This entry covers 13 nitrogen-doped crystals. Their distance to the site's neighbours, density of states near the Fermi level, change in volume per atom and substitution energy come from r2SCAN calculations run in VASP.

\begin{tabular}{lrrrrrr}
\hline
crystal & crystal structure & defect & mean distance to neighbours (Å) & DOS within 0.4 eV of the Fermi level (states/eV per atom) & change in volume (\%) & substitution energy (eV) \\
\hline
WSiC2 & R3m & N-doped, cell of 28 atoms & 1.9871 & 0.4 & -0.682 & -1.7 \\
Sr3Hf2TaO9 & P4/mmm & N-doped, cell of 30 atoms & 1.9929 & 0.1 & 0.247 & 2.2 \\
Sr3AlO & Pm-3m & N-doped, cell of 40 atoms & 2.5584 & 0.7 & 0.668 & 4.2 \\
SrPd3O4 & Pm-3n & N-doped, cell of 32 atoms & 1.9876 & 0.3 & -0.011 & 3.2 \\
V2AlC & P6\_3/mmc & N-doped, cell of 32 atoms & 2.0021 & 0.5 & -0.329 & -1.3 \\
GeC & rock salt & N-doped, cell of 32 atoms & 2.1829 & 0.3 & -0.458 & -2.0 \\
Ge3Sn2C & P3m1 & N-doped, cell of 24 atoms & 1.9517 & 0.2 & 0.510 & -0.7 \\
NbSiC2 & P3m1 & N-doped, cell of 36 atoms & 1.9690 & 0.2 & -0.507 & -1.3 \\
TiNbC2 & R-3m & N-doped, cell of 28 atoms & 2.2173 & 0.3 & -0.368 & -1.5 \\
Sr2Sc2As2C & P-6m2 & N-doped, cell of 28 atoms & 2.2893 & 0.3 & -0.777 & -2.7 \\
CdO & rock salt & N-doped, cell of 32 atoms & 2.3447 & 0.3 & 0.070 & 4.9 \\
IrO2 & P4\_2/mnm & N-doped, cell of 24 atoms & 1.9265 & 0.4 & -0.006 & 1.9 \\
TaWO4 & Cmmm & N-doped, cell of 24 atoms & 1.9927 & 0.4 & 0.351 & 2.5 \\
\hline
\end{tabular}

Crystals with a larger change in volume per atom mostly have a higher substitution energy as well. It does not hold for N-doped Ge3Sn2C and N-doped SrPd3O4. Here the crystal with the larger change in volume per atom, N-doped Ge3Sn2C (0.510 % against -0.011 %), is also the one whose substitution energy is lower (-0.7 eV against 3.2 eV). The same break in the trend shows up for N-doped TaWO4 and N-doped CdO. Although N-doped TaWO4 has the larger change in volume per atom of the two (0.351 % versus 0.070 %), its substitution energy (2.5 eV) is lower than that of N-doped CdO (4.9 eV). The 6 crystals that contain oxygen have a mean change in volume per atom of 0.220 %, the others one of -0.373 %. The change in volume per atom ranges from -0.777 % for N-doped Sr2Sc2As2C up to 0.668 % for N-doped Sr3AlO. All defects here are neutral. Their energies refer to atoms exchanged with the pure elements.